# Table of change in volume per atom and distance to the site's neighbours for point defects in crystals that contain tin

Listed below are 14 point defects in crystals that contain tin with their change in volume per atom and distance to the site's neighbours. These are calculated values, obtained with CHGNet 0.3.0 in the chgnet package.

| crystal | crystal structure | defect | change in volume (%) | mean distance to neighbours (Å) |
|---|---|---|---|---|
| SnS2 | Fd-3m | 12.5% Si | -2.7 | 2.35 |
| SiSn3C4 | Amm2 | 16.7% B | -1.3 | 1.74 |
| Si5Sn | C2/m | Ge-doped, cell of 36 atoms | -1.2 | 2.43 |
| Pt2Sn3 | P6_3/mmc | 4.17% Al | -1.0 | 2.98 |
| Sn2Pb3Se4S | Cm | 11.1% In | -0.7 | 2.90 |
| Ca3SnO | Pm-3m | Sb-doped, cell of 40 atoms | -0.7 | 3.43 |
| SiGeSn | P3m1 | Sb-doped, cell of 24 atoms | 0.1 | 2.62 |
| Mn2WSn | Heusler | 12.5% Ti | 0.1 | 2.68 |
| Ba2TiSnO6 | Fm-3m | In-doped, cell of 40 atoms | 0.7 | 2.18 |
| Si9Sn | I-4m2 | Bi-doped, cell of 50 atoms | 0.7 | 2.75 |
| Zn2SnO4 | Imma | Sb-doped, cell of 28 atoms | 1.0 | 2.07 |
| Si4GeSnC2 | Pm | Sb-doped, cell of 32 atoms | 1.5 | 2.22 |
| SnSiO4 | P2_1 | Bi-doped, cell of 24 atoms | 1.9 | 2.25 |
| SiSn | R3m | 25% Ga | 2.9 | 2.56 |

The distance to the site's neighbours is largest for Sb-doped Ca3SnO and smallest for SiSn3C4 with 16.7% B, at 3.43 Å and 1.74 Å. I see no clear relation between the distance to the site's neighbours and the change in volume per atom in this table.